Each row is one of 15 crystals of two elements. The columns give the mean nearest-neighbour distance, Poisson's ratio, lattice thermal conductivity at 300 K and longitudinal speed of sound. These are calculated values, obtained with PBEsol in Quantum ESPRESSO.

```
crystal               mean nearest-neighbour distance (Å)  Poisson's ratio  lattice thermal conductivity at 300 K (W/(m K))  longitudinal speed of sound (km/s)
BeO (zinc blende)                                   1.647           0.2148                                            427.9                                11.8
AlN (P4_2/mnm)                                      1.868           0.2828                                            220.9                                10.1
BeO (P4_2/mnm)                                      1.618           0.2427                                            212.2                                11.4
BeS (zinc blende)                                   2.095           0.2227                                            188.3                                 8.8
GeC (R-3m)                                          1.778           0.1796                                            140.4                                 7.7
MgO (wurtzite)                                      1.976           0.3374                                             96.0                                 7.7
AlAs (wurtzite)                                     2.457           0.2754                                             61.2                                 5.8
RuAs2 (Pnnm)                                        2.437           0.2244                                             35.8                                 6.2
MgF2 (rutile)                                       1.989           0.2798                                             19.6                                 7.3
MgS (rock salt)                                     2.590           0.2157                                             18.4                                 7.5
ZnSe (wurtzite)                                     2.437           0.3125                                             17.1                                 4.4
BaS (rock salt)                                     3.171           0.2645                                              7.3                                 4.3
Na2Se (antifluorite)                                2.936           0.2480                                              4.2                                 4.1
Li3P (P6_3/mmc)                                     2.458           0.1637                                              3.2                                 7.7
La2Se3 (P-3m1)                                      2.971           0.3576                                              1.4                                 3.5
```

BeO (zinc blende) has the highest lattice thermal conductivity at 300 K in the table, 427.9 W/(m K). La2Se3 has the lowest lattice thermal conductivity at 300 K, 1.4 W/(m K). As a rule of thumb, a higher lattice thermal conductivity at 300 K comes with a smaller mean nearest-neighbour distance in this table. Some crystals do not follow it.

Compare BeS and MgO. BeS has the higher lattice thermal conductivity at 300 K, 188.3 W/(m K) against 96.0 W/(m K). But its mean nearest-neighbour distance is larger, 2.095 Å against 1.976 Å. Of the crystals listed, 3 contain beryllium. On average their lattice thermal conductivity at 300 K is 276.1 W/(m K). The other crystals average 52.1 W/(m K).